## Computed volume per atom and density for a set of crystals of space group I4_1md

Calculations with r2SCAN in VASP 6.6.1 give the volume per atom and density of the 12 crystals of space group I4_1md listed below. The column of mean atomic masses is derived from the formulas rather than computed.

| crystal | volume per atom (Å³) | density (g/cm³) | mean atomic mass (u) |
|---|---|---|---|
| LaIrGe | 22.7 | 9.84 | 134.6 |
| LaPtSi | 22.2 | 9.02 | 120.7 |
| LaRhAs | 22.0 | 7.96 | 105.6 |
| In2TeS2 | 32.2 | 4.35 | 84.3 |
| Ba2S3 | 29.6 | 4.15 | 74.2 |
| MoPbO4 | 14.4 | 7.05 | 61.2 |
| RuWO4 | 11.0 | 8.78 | 58.2 |
| Sr2S3 | 25.2 | 3.57 | 54.3 |
| TaCrO4 | 10.9 | 7.53 | 49.5 |
| RhSbO4 | 11.2 | 7.14 | 48.1 |
| SnSiO4 | 10.0 | 5.85 | 35.1 |
| SiCO4 | 9.5 | 3.05 | 17.3 |

There is a tendency for the mean atomic mass to be higher in crystals whose volume per atom is larger. Compare In2TeS2 with LaIrGe: a larger volume per atom for In2TeS2 (32.2 Å³ against 22.7 Å³) comes with a lower mean atomic mass (84.3 u against 134.6 u). The trend also fails for Ba2S3 relative to LaPtSi. Although its volume per atom is larger (29.6 Å³ versus 22.2 Å³), Ba2S3 has a mean atomic mass of 74.2 u, which is lower than the 120.7 u of LaPtSi. In2TeS2 has the largest volume per atom in the table, 32.2 Å³, and SiCO4 has the smallest, at 9.5 Å³. A mean volume per atom of 11.2 Å³ holds for the 6 crystals that contain oxygen, against 25.6 Å³ for the rest.